### Computed heat capacity at 300 K and bulk modulus of crystals of space group P3m1

Each row is one of 7 crystals of space group P3m1. The columns hold the heat capacity at 300 K and bulk modulus. We calculated them in Quantum ESPRESSO with PBEsol.

<table>
<tr><th>crystal</th><th>isobaric heat capacity at 300 K (J/(K·mol of atoms))</th><th>bulk modulus (GPa)</th></tr>
<tr><td>GaBPN</td><td>17</td><td>167.66</td></tr>
<tr><td>GaAlN2</td><td>17</td><td>198.34</td></tr>
<tr><td>ZnHgS2</td><td>23</td><td>66.45</td></tr>
<tr><td>Cd2HgS3</td><td>23</td><td>61.03</td></tr>
<tr><td>MgCdTe2</td><td>24</td><td>38.69</td></tr>
<tr><td>ZnCdSe2</td><td>24</td><td>56.35</td></tr>
<tr><td>HgCdTe2</td><td>24</td><td>41.65</td></tr>
</table>

The bulk modulus spans a range from 38.69 GPa for MgCdTe2 to 198.34 GPa for GaAlN2. Compare the heat capacity at 300 K with the bulk modulus. On the whole, a higher heat capacity at 300 K comes with a lower bulk modulus.